In the following table, 9 point defects in crystals that contain titanium are compared by their defect formation energy, outward shift of the neighbours and maximum shift of a host atom. These values come from calculations with MACE-MPA-0 in MACE.

```
crystal     crystal structure                                                                 defect  defect formation energy (eV)  mean outward shift of neighbours (Å)  max. shift of a host atom (Å)
HfTiO4               P2_12_12                                    Hf-on-Ti antisite, cell of 24 atoms                          -1.7                                 0.076                          0.133
BaTiO3                   Amm2  Ba vacancy, +2.4% biaxial strain in the (001) plane, cell of 29 atoms                           8.3                                 0.059                          0.072
Ti3Au                   Pm-3n                                    Ti-on-Au antisite, cell of 32 atoms                           0.4                                -0.018                          0.032
Ti3MoSi4                   Pm                                    Ti-on-Mo antisite, cell of 32 atoms                          -0.9                                 0.006                          0.042
TiSiC2                     Cm                             Si vacancy (site 4 of 5), cell of 39 atoms                           4.2                                 0.735                          1.588
Ti5Ge3               P6_3/mcm                                           Ge vacancy, cell of 31 atoms                           3.7                                -0.026                          0.105
ZrTiPt2Sn2                R3m                                    Pt-on-Ti antisite, cell of 24 atoms                           2.1                                 0.083                          0.093
TiNbCN                 P4/mmm                                      N-on-C antisite, cell of 32 atoms                          -1.1                                 0.052                          0.091
ZrTi3N4                 Pm-3m                                    Zr-on-Ti antisite, cell of 32 atoms                           0.1                                 0.067                          0.067
```

Of the crystals in the table, the Ba vacancy in BaTiO3 has the highest defect formation energy, at 8.3 eV, and the Hf-on-Ti antisite in HfTiO4 has the lowest defect formation energy, at -1.7 eV. Comparing the defect formation energy with the maximum shift of a host atom does not show a clear pattern in this table.